Table lists 8 crystals of three elements with volume per atom and formation energy, calculated with PBE in VASP. The mean atomic mass needs no calculation and is given from the formula.

```
crystal          structure  volume per atom (Å³)  formation energy (eV/atom)  mean atomic mass (u)
Dy5Co2Bi            I4/mcm                  25.0                       -0.35                142.42
Dy4CdNi              F-43m                  25.4                       -0.31                136.85
Pr2FeB2               Pnma                  18.9                       -0.03                 71.86
Sc2Ga8Cu            P4/mmm                  17.4                       -0.36                 64.66
RbTaO3    cubic perovskite                  13.5                       -2.58                 62.88
Fe2NiP                 I-4                  11.0                       -0.39                 50.34
HfCo3B4             P6_3/m                   9.1                       -0.48                 49.82
SmFe4P12              Im-3                  13.9                       -0.62                 43.85
```

Range of formation energy: from -2.58 eV/atom for RbTaO3 to -0.03 eV/atom for Pr2FeB2. Where the formation energy is higher, the mean atomic mass is mostly higher too. Counterexample: formation energy of Pr2FeB2 is higher than that of Dy5Co2Bi (-0.03 eV/atom, -0.35 eV/atom), yet the mean atomic mass of Pr2FeB2 is lower (71.86 u, 142.42 u).